## A table of volume per atom and lattice parameter c for crystals with the rutile structure

We used VASP with PBEsol to calculate the volume per atom and lattice parameter c of 9 crystals with the rutile structure, and the table summarizes what came out.

```
crystal,volume per atom (Å³),c (Å)
PbI2,45.0,4.7335
K2O,25.4,4.1590
SiSe2,20.9,3.6071
VS2,16.7,3.1262
CdF2,15.4,3.5164
BiO2,15.4,3.5319
VF2,12.1,3.2487
Ru2N,11.3,2.7821
ReO2,10.8,2.6796
```

The volume per atom is largest for PbI2 (45.0 Å³) and smallest for ReO2 (10.8 Å³). As a rule, though not in every case, the crystals with a larger lattice parameter c are also those with a larger volume per atom. A counterexample is CdF2, whose lattice parameter c (3.5164 Å) is larger than that of VS2 (3.1262 Å) but whose volume per atom (15.4 Å³) is smaller than the value for VS2 (16.7 Å³).